# Volume per atom and band gap for a set of crystals of space group Imma

For 12 crystals of space group Imma, the volume per atom and band gap were calculated with LDA, using SIESTA 5.4.2, and the results are collected in the following table. The column of mean atomic mass is obtained from the formula of each crystal rather than from the calculations.

| crystal | mean atomic mass (u) | volume per atom (Å³) | band gap (eV) |
|---|---|---|---|
| TiSnS4 | 49.14 | 20.66 | 0.000 |
| InCuSnO4 | 51.58 | 12.44 | 0.000 |
| Si4C | 24.87 | 16.18 | 0.000 |
| PdPbO2 | 86.40 | 14.50 | 0.000 |
| AlCuPt | 95.20 | 12.91 | 0.000 |
| BaPbO3 | 78.51 | 15.62 | 0.285 |
| SnSO | 55.59 | 18.21 | 0.673 |
| K2Mg2SbAs | 53.91 | 27.68 | 1.281 |
| BiSbBr2O2 | 87.09 | 19.34 | 1.480 |
| AlInCdO4 | 45.46 | 11.87 | 1.553 |
| SrSnO3 | 50.87 | 13.12 | 1.813 |
| Mg2HfO4 | 41.59 | 11.43 | 4.276 |

In these data, knowledge of the band gap gives little indication of the mean atomic mass.